# Density, volume per atom, formation energy and band gap for a set of crystals that contain sulfur

Below are 10 crystals that contain sulfur. Their density, volume per atom, formation energy and band gap come from r2SCAN+D3(BJ) calculations run in GPAW.

```
crystal,structure,density (g/cm³),volume per atom (Å³),formation energy (eV/atom),band gap (eV)
SbAsS2I2,Pmc2_1,4.922,28.937,-0.4304,1.7
As2SeS2,I4_1md,3.395,28.656,-0.0427,1.9
ZrSnSe2S2,Cm,4.861,24.597,-1.0689,0.0
SnS2,Fd-3m,4.383,23.091,-0.6037,1.5
Ge4TeSe4S3,P3m1,5.176,22.193,-0.1862,0.0
WSnSe2S2,P-6m2,6.794,21.371,-0.4157,0.0
Pt3TeSe4S,Cm,9.216,21.238,-0.4360,0.0
ScTaS6,Pm,4.477,19.390,-1.2374,0.0
TaWS4,P-3m1,7.302,18.686,-1.1315,0.0
CuS,P6_3/mmc,4.784,16.594,-0.3236,0.0
```

- The volume per atom ranges from 16.594 Å³ for CuS up to 28.937 Å³ for SbAsS2I2.
- On the whole, the band gap rises with the volume per atom: where the volume per atom is larger, the band gap tends to be larger too.
- This does not hold for SbAsS2I2 against As2SeS2. With 28.937 Å³ its volume per atom is larger than the 28.656 Å³ of As2SeS2, but its band gap is smaller: 1.7 eV compared with 1.9 eV.